## Crystals that contain zinc: band gap, volume per atom and formation energy

The table lists the band gap, volume per atom and formation energy of 20 crystals that contain zinc, calculated with TPSS in VASP.

| crystal | structure | band gap (eV) | volume per atom (Å³) | formation energy (eV/atom) |
|---|---|---|---|---|
| KZn2 | cubic Laves | 0.00 | 23.2 | 0.2164 |
| ZnHg3 | Cu3Au type | 0.00 | 21.5 | 0.1006 |
| MgZnSn | half-Heusler | 0.00 | 21.8 | −0.0852 |
| Ti3Zn | Cu3Au type | 0.00 | 15.6 | −0.1179 |
| TiZn | CsCl type | 0.00 | 14.9 | −0.2151 |
| ZnHgTeSe | R3m | 0.00 | 29.5 | −0.2845 |
| ZnHgSe2 | P3m1 | 0.00 | 26.7 | −0.3948 |
| ZnTe | wurtzite | 1.39 | 29.1 | −0.4013 |
| Ba2ZnN2 | I4/mmm | 0.52 | 22.5 | −0.4817 |
| Zn3Te2Se | Imm2 | 1.23 | 26.6 | −0.4906 |
| Zn4TeSe3 | P-43m | 1.18 | 24.7 | −0.5944 |
| Zn4TeSe2O | P-42m | 0.00 | 21.3 | −0.6480 |
| ZnSe | wurtzite | 1.46 | 23.3 | −0.6764 |
| ZnS | wurtzite | 2.32 | 20.0 | −0.7746 |
| Zn3CdO4 | I-42m | 0.30 | 13.1 | −1.3024 |
| ZnGeO3 | R3c | 1.54 | 9.8 | −1.5544 |
| ZnSnO3 | R3c | 1.30 | 11.5 | −1.6428 |
| SrZnPF | P4/nmm | 1.01 | 18.3 | −1.9240 |
| ZnAl4CdO8 | F-43m | 3.24 | 10.2 | −2.6044 |
| HfZnO3 | R3c | 3.57 | 11.6 | −2.6829 |

Along ZnS 2.32 eV, ZnSe 1.46 eV, ZnTe 1.39 eV, where one element moves down its group, the band gap falls throughout. The band gap tends to fall as the formation energy rises. The tendency does not hold for ZnTe and Zn3CdO4. Although ZnTe has the higher formation energy of the two (−0.4013 eV/atom, −1.3024 eV/atom), its band gap of 1.39 eV is larger than the 0.30 eV of Zn3CdO4. The 3 crystals that contain mercury have a mean band gap of 0.00 eV. The others average 1.12 eV.